For 15 films with (11-20) faces I have put together the mean nearest-neighbour distance, band gap, work function and surface energy below. None of these numbers are measured. They come from LDA calculations run in CP2K.

| crystal | crystal structure | film | mean nearest-neighbour distance (Å) | band gap (eV) | work function (eV) | surface energy (J/m²) |
|---|---|---|---|---|---|---|
| NiS(11-20) | R3m | 9.4 Å | 2.1606 | 0.00 | 5.268 | 1.1 |
| MoP(11-20) | WC type | 4.8 Å | 2.3895 | 0.00 | 5.075 | 2.8 |
| NiTe2(11-20) | CdI2 type | 9.6 Å | 2.4670 | 0.00 | 4.870 | 0.8 |
| CoSi2(11-20) | CdI2 type | 5.6 Å | 2.2043 | 0.00 | 4.853 | 1.8 |
| CdSnAs2(11-20) | R-3m | 8.0 Å | 2.6818 | 0.00 | 4.791 | 0.7 |
| TiNiSi4(11-20) | R-3m | 7.3 Å | 2.2991 | 0.00 | 4.694 | 1.8 |
| MoC(11-20) | WC type | 5.8 Å | 2.0718 | 0.00 | 4.675 | 4.0 |
| Al3CoCu(11-20) | P3m1 | 4.0 Å | 2.3679 | 0.00 | 4.580 | 1.9 |
| NiGe(11-20) | R-3m | 5.6 Å | 2.3291 | 0.00 | 4.519 | 1.1 |
| SiGe2C(11-20) | P3m1 | 3.5 Å | 1.9447 | 0.00 | 4.445 | 0.7 |
| AlCu(11-20) | R-3m | 5.5 Å | 2.4448 | 0.00 | 4.199 | 1.4 |
| Al(11-20) | hcp | 5.7 Å | 2.6702 | 0.00 | 4.102 | 1.1 |
| LaHg2(11-20) | P6/mmm | 5.0 Å | 3.1044 | 0.00 | 4.054 | 1.1 |
| Al2CS(11-20) | R3m | 8.5 Å | 1.9406 | 0.00 | 3.946 | 1.3 |
| Zr(11-20) | hcp | 11.1 Å | 3.0034 | 0.00 | 3.472 | 1.9 |

The mean nearest-neighbour distance is largest for LaHg2(11-20) (3.1044 Å) and smallest for Al2CS(11-20) (1.9406 Å). In this table the work function and the mean nearest-neighbour distance show no clear relation to each other. The work function is almost identical for CoSi2(11-20) and CdSnAs2(11-20), at 4.853 eV and 4.791 eV. Their mean nearest-neighbour distance is not: 2.2043 Å for CoSi2(11-20) and 2.6818 Å for CdSnAs2(11-20).